Below are 17 point defects in crystals that contain gallium with their defect formation energy and maximum gap near the Fermi level, as calculated in ABINIT with PBEsol.

```
crystal,crystal structure,defect,defect formation energy (eV),max. gap near the Fermi level (eV)
AlGaO3,R3m,"Ga vacancy (6-fold site), cell of 39 atoms",8.9,2.23
GaInO3,Cm,"In vacancy (4-fold site), cell of 29 atoms",8.0,1.09
Mg2Al3GaO8,Cm,"O vacancy (site 2 of 8), cell of 27 atoms",6.8,2.10
AlGa3O6,Cm,"O vacancy (site 5 of 6), cell of 29 atoms",4.9,2.18
Al6GaAs6P,Cm,"Al vacancy (site 2 of 6), cell of 27 atoms",4.1,1.07
Ga2AsP,R3m,"As vacancy, cell of 27 atoms",3.1,0.96
NaGaO2,R-3m,"H interstitial, cell of 29 atoms",2.6,3.00
AlGa2P3,P3m1,"P-on-Ga antisite (site 1 of 2), cell of 24 atoms",2.4,0.23
GaAlN2,P-4m2,"Ga-on-Al antisite, cell of 32 atoms",1.8,2.70
Al2GaN3,P3m1,"Ga-on-Al antisite (site 1 of 2), cell of 24 atoms",1.8,2.87
Al2Ga3AsP4,Cm,"H interstitial, cell of 31 atoms",1.7,0.92
GaBP2,R3m,"P-on-B antisite, cell of 28 atoms",1.3,0.38
GaInN2,P3m1,"N vacancy (site 1 of 6), cell of 35 atoms",1.3,0.53
Ga2TeS2,I4_1md,"Te-on-S antisite, cell of 30 atoms",0.9,1.60
Al2GaAs2P,P3m1,"Li interstitial, cell of 25 atoms",0.2,1.11
Al2Ga3P5,R3m,"Al-on-Ga antisite (site 1 of 3), cell of 30 atoms",-0.3,1.38
Al2GaInO6,R3,"Al-on-In antisite, cell of 40 atoms",-3.5,3.22
```

We see no clear connection between the maximum gap near the Fermi level and the defect formation energy here. The Al-on-In antisite in Al2GaInO6 comes out with the largest maximum gap near the Fermi level, at 3.22 eV, while the P-on-Ga antisite in AlGa2P3 has the smallest maximum gap near the Fermi level, at 0.23 eV. The defects are neutral, and their energies are for atoms exchanged with the pure elements.